For 10 crystals that contain germanium I ran WC calculations in ABINIT. The table shows the resulting minimum direct gap and mean nearest-neighbour distance. I didn't compute the mean atomic mass. It is simply worked out from the formula.

| crystal | structure | minimum direct gap (eV) | mean atomic mass (u) | mean nearest-neighbour distance (Å) |
|---|---|---|---|---|
| SiGeO4 | Cmmm | 3.08 | 27.5 | 1.8073 |
| CsGeI3 | cubic perovskite | 0.35 | 117.2 | 3.1833 |
| Si5Ge | P3m1 | 1.37 | 35.5 | 2.3569 |
| Si5Ge | I-4m2 | 0.50 | 35.5 | 2.3610 |
| KGeI3 | cubic perovskite | 0.27 | 98.5 | 3.1667 |
| SiGe | zinc blende | 1.57 | 50.4 | 2.3994 |
| GeO2 | Fd-3m | 2.83 | 34.9 | 1.7199 |
| RbGeI3 | cubic perovskite | 0.31 | 107.8 | 3.1747 |
| TiGeO4 | F-43m | 4.49 | 30.7 | 1.7479 |
| GeTe | rock salt | 0.17 | 100.1 | 2.9592 |

The minimum direct gap ranges from 0.17 eV for GeTe up to 4.49 eV for TiGeO4. The mean atomic mass and the minimum direct gap run against each other fairly well: a higher mean atomic mass mostly means a smaller minimum direct gap, with some exceptions. One case that doesn't fit is CsGeI3 compared with KGeI3. The mean atomic mass of CsGeI3 is 117.2 u and that of KGeI3 is 98.5 u, but the minimum direct gap of CsGeI3 (0.35 eV) is larger than the 0.27 eV of KGeI3. The mean minimum direct gap is 3.47 eV among the 3 crystals that contain oxygen, against 0.65 eV among those that don't.